**Table of shear modulus, mean nearest-neighbour distance and entropy at 298 K for crystals of space group P4/mmm**

Calculations with LDA in VASP supplied the shear modulus, mean nearest-neighbour distance and entropy at 298 K of the 9 crystals of space group P4/mmm shown in the table.

```
crystal  shear modulus (GPa)  mean nearest-neighbour distance (Å)  entropy at 298 K (J/(K·mol of atoms))
TiAlN2                205.97                               2.0471                                   12.7
MnFe                  171.43                               2.4023                                   27.3
Sc2AsP                 64.33                               2.6443                                   25.6
Mg4SiGe                45.40                               2.7168                                   27.2
HfTiH4                 35.71                               1.9298                                   11.2
Ca2TeSe                31.40                               3.0143                                   37.6
SrCaTe2                25.05                               3.1967                                   42.6
CaLa                   12.15                               3.5568                                   51.8
K2HCl                  11.77                               2.9575                                   33.8
```

TiAlN2 shows the highest shear modulus in the table (205.97 GPa), while K2HCl shows the lowest shear modulus (11.77 GPa). As the mean nearest-neighbour distance increases, the shear modulus tends to decrease.

Take MnFe and HfTiH4. The mean nearest-neighbour distance of MnFe is larger, 2.4023 Å against 1.9298 Å, but its shear modulus, 171.43 GPa, is higher than that of HfTiH4, 35.71 GPa. The mean shear modulus is 22.87 GPa for the 3 crystals that contain calcium and 89.10 GPa for all other crystals in the table.